Crystals of space group R-3, density and mean nearest-neighbour distance

Calculated values of the density and mean nearest-neighbour distance follow for 12 crystals of space group R-3. The method is EAM, and the program is LAMMPS 22 Jul 2025. The mean atomic mass requires no calculation beyond the formula.

```
crystal   mean atomic mass (u)  density (g/cm³)  mean nearest-neighbour distance (Å)
Ag6Au                    120.6            11.81                                 2.86
Al6Ag                     38.5             3.84                                 2.85
ZrTa6                    168.1            15.00                                 2.84
TiTa6                    161.9            14.96                                 2.84
ZrTiTa12                 165.0            14.99                                 2.83
TaAl10Cu                  42.9             4.33                                 2.82
Al6Cu                     32.2             3.35                                 2.78
W6Mo                     171.3            17.93                                 2.74
TaW6                     183.4            18.92                                 2.73
WMo6                     108.5            11.48                                 2.73
Ti3Ni4                    54.1             6.54                                 2.55
Ta3Ni4                   111.1            13.85                                 2.48
```

In most cases, a crystal whose density is higher also has a higher mean atomic mass. An exception: Ta3Ni4, with a higher density than Ag6Au (13.85 g/cm³ against 11.81 g/cm³), has a mean atomic mass of 111.1 u, which is lower than the 120.6 u of Ag6Au. Density equals mean atomic mass over volume per atom. For Ag6Au the mean atomic mass is larger than for Ta3Ni4, but the volume per atom is also larger, 17.0 Å³ against 13.3 Å³, and by a greater factor. Hence Ag6Au is the less dense crystal. For the 3 crystals that contain aluminium, the density averages 3.84 g/cm³, compared with 13.94 g/cm³ for all others. The highest density belongs to TaW6 (18.92 g/cm³), the lowest density to Al6Cu (3.35 g/cm³).